The table holds calculated band gaps. It covers 10 crystals that contain barium. The method is PBEsol, and the program is GPAW 26.7.0. Mean atomic masses were not calculated by the method. They are taken from the formula.

```
crystal	structure	mean atomic mass (u)	band gap (eV)
Ba2ZrHfSe6	P-3m1	101.8	0.000
BaZr3	Fm-3m	102.8	0.000
BaIn2CoAg	I4mm	106.8	0.000
BaLaAg10	Pmmm	112.9	0.000
Ba2Hf2As3Br3	P-6m2	109.6	0.000
BaTaNO2	P4/mmm	72.9	0.220
Ba2Ca2BiAsS	I4mm	95.8	0.371
Ba3HfTi2O9	P4/mmm	55.3	1.779
Ba3HfTi2O9	Amm2	55.3	2.119
Ba3ZrHf2O9	P-3m1	66.9	3.353
```

Crystals with a higher mean atomic mass mostly have a smaller band gap. Compare Ba3ZrHf2O9 with Ba3HfTi2O9 (P4/mmm). The mean atomic mass of Ba3ZrHf2O9, 66.9 u, is higher than the 55.3 u of Ba3HfTi2O9 (P4/mmm). The band gap of Ba3ZrHf2O9, 3.353 eV, is larger than the 1.779 eV of Ba3HfTi2O9 (P4/mmm). This goes against the tendency.